The workflow computed density and mean nearest-neighbour distance for 19 crystals of space group P3m1. It used r2SCAN+rVV10 as the method and VASP 6.6.1 as the program. The results are collected in the following table. The mean atomic mass is fixed by the composition. The calculations play no part in it.

```
crystal,mean atomic mass (u),density (g/cm³),mean nearest-neighbour distance (Å)
SiC,20.0,3.03,1.80
TaSi2C3,45.5,6.89,1.85
GeC,42.3,5.54,1.87
HfSi2C3,45.1,6.58,1.87
Si3GeC2,30.2,3.67,1.97
Si4GePb2C5,55.0,6.34,2.01
Al2PN,24.7,2.76,2.04
Ga3Sb2As3N4,61.1,5.90,2.17
Zr5TaC4,68.5,7.41,2.25
Ga3SbAsP,72.8,5.12,2.43
Ga2InSbP2,73.0,4.94,2.47
Ga2InSbAs2,87.6,5.50,2.54
CdHgTeS,118.2,6.52,2.62
TiTeSe,84.8,5.65,2.62
NbSnSe3S,80.1,5.75,2.63
HfTeS,112.7,7.06,2.65
In4TeSe2S,97.1,5.32,2.67
CuPdSnBi,124.4,10.09,2.68
Zr2Te3Se,107.4,5.98,2.85
```

As a rule, the mean nearest-neighbour distance is larger in crystals whose mean atomic mass is higher. The tendency does not hold for every pair. For TaSi2C3, the mean atomic mass is higher than for Al2PN (45.5 u and 24.7 u), but the mean nearest-neighbour distance is smaller (1.85 Å and 2.04 Å). The largest mean nearest-neighbour distance in the table is that of Zr2Te3Se, 2.85 Å. The smallest is that of SiC, 1.80 Å.